## Crystals of space group Pmmm: calculated transverse speed of sound, volume per atom, Poisson's ratio and shear modulus

For 10 crystals of space group Pmmm we calculated the transverse speed of sound, volume per atom, Poisson's ratio and shear modulus with PBEsol, using VASP, and the results are collected in the table below.

```
crystal	transverse speed of sound (km/s)	volume per atom (Å³)	Poisson's ratio	shear modulus (GPa)
HfTaB4	4.500	9.35	0.18	241
LiLaCdAs2	2.377	21.14	0.26	36
LiLaCdSb2	2.018	25.24	0.28	27
PdIr	2.749	14.25	0.30	131
CoNiMo2	3.489	12.61	0.30	124
CsPbIBrCl	1.365	41.45	0.32	9
TaNbO4	3.582	11.67	0.33	103
AlCuIr	2.516	16.06	0.33	62
Al4NiPt2Ru	2.535	13.33	0.35	66
Ta2CoNi	2.000	13.74	0.39	58
```

Across the table, the volume per atom ranges from 9.35 Å³ for HfTaB4 to 41.45 Å³ for CsPbIBrCl. On the whole, crystals with a larger volume per atom tend to have a lower transverse speed of sound, although the trend is not without exceptions. LiLaCdAs2 and Ta2CoNi run against this tendency. Although the volume per atom of LiLaCdAs2 is larger, 21.14 Å³ as against 13.74 Å³, its transverse speed of sound (2.377 km/s) is higher than that of Ta2CoNi (2.000 km/s). The mean volume per atom is 11.59 Å³ among the 3 crystals that contain tantalum and 20.58 Å³ among those that do not.